Calculated volume per atom and density for crystals that contain tin

This page lists the volume per atom and density of 15 crystals that contain tin. I calculated all values with rev-vdW-DF2 in VASP.

\begin{tabular}{lrrr}
\hline
crystal & structure & volume per atom (Å³) & density (g/cm³) \\
\hline
SnO & Cmc2\_1 & 17.97 & 6.224 \\
PtSnSe3S & P3m1 & 22.67 & 7.116 \\
PtMoSnSe6 & R3 & 23.12 & 7.052 \\
Ge3SnSe2S2 & Pm & 23.17 & 5.005 \\
Ge2Sn2AsS2Cl & Pm & 24.26 & 4.768 \\
SnSeS & P3m1 & 24.63 & 5.162 \\
ZrPtSnSe6 & R3 & 24.81 & 6.536 \\
ReSnTe3S & P3m1 & 24.85 & 8.015 \\
CaSnCl4 & P4/nmm & 25.64 & 3.245 \\
GeSnTe4 & P-3m1 & 29.60 & 6.561 \\
SnPbCl4 & R-3m & 30.03 & 4.311 \\
Sn2SbS2I3 & Cmcm & 30.08 & 5.547 \\
SnICl & Pnma & 31.09 & 5.003 \\
SnPbTe2 & Amm2 & 32.86 & 7.341 \\
SnI2 & Pnma & 39.63 & 5.203 \\
\hline
\end{tabular}

I looked for a link between volume per atom and density here and did not find a clear one. Density is the mean atomic mass divided by the volume per atom. With mass in u and volume in Å³, multiplying by 1.6605 gives g/cm³.